# Maximum atomic spin moment and maximum gap near the Fermi level for a set of point defects in crystals that contain magnesium

The maximum atomic spin moment and maximum gap near the Fermi level of 14 point defects in crystals that contain magnesium are collected here. Each value is the result of a calculation with PBE+D3(BJ) in CP2K. Before these calculations, the structures had been relaxed with PBEsol.

| crystal | crystal structure | defect | max. spin moment of an atom (μB) | max. gap near the Fermi level (eV) |
|---|---|---|---|---|
| KMgF3 | cubic perovskite | K vacancy, cell of 34 atoms | 0.062 | 7.37 |
| MgF2 | rutile | O-doped, cell of 24 atoms | 0.963 | 4.38 |
| Mg3ZnO4 | R-3m | Zn vacancy, cell of 31 atoms | 0.259 | 3.57 |
| Mg2SiO4 | P-3m1 | 3.12% N | 0.848 | 3.00 |
| Mg4Zn3O7 | Cm | Zn vacancy (site 3 of 3), cell of 27 atoms | 0.326 | 2.83 |
| MgO | rock salt | F interstitial, cell of 33 atoms | 0.743 | 2.67 |
| MgZnO2 | R-3m | Mg vacancy, +2.4% biaxial strain in the (0001) plane, cell of 27 atoms | 0.202 | 2.49 |
| Mg3NF3 | Pm-3m | F vacancy, cell of 27 atoms | 0.288 | 2.07 |
| MgZnSn2O6 | R3 | Zn-on-Sn antisite (site 2 of 2), cell of 40 atoms | 0.234 | 1.66 |
| MgZn3O4 | P3m1 | Mg vacancy, cell of 31 atoms | 0.000 | 1.45 |
| Mg3Al2O6 | R3m | 16.7% N | 1.010 | 1.29 |
| MgZnSiO4 | Imma | Cu-doped, cell of 28 atoms | 0.734 | 1.04 |
| MgZnCdO3 | P3m1 | Cd vacancy (site 1 of 2), cell of 35 atoms | 0.000 | 0.99 |
| MgZn6CdO8 | Cm | N-doped, cell of 32 atoms | 0.546 | 0.62 |

Between the maximum gap near the Fermi level and the maximum atomic spin moment, this table shows no clear connection. The 11 crystals that contain oxygen have a mean maximum gap near the Fermi level of 1.96 eV. For the others, the mean is 4.61 eV.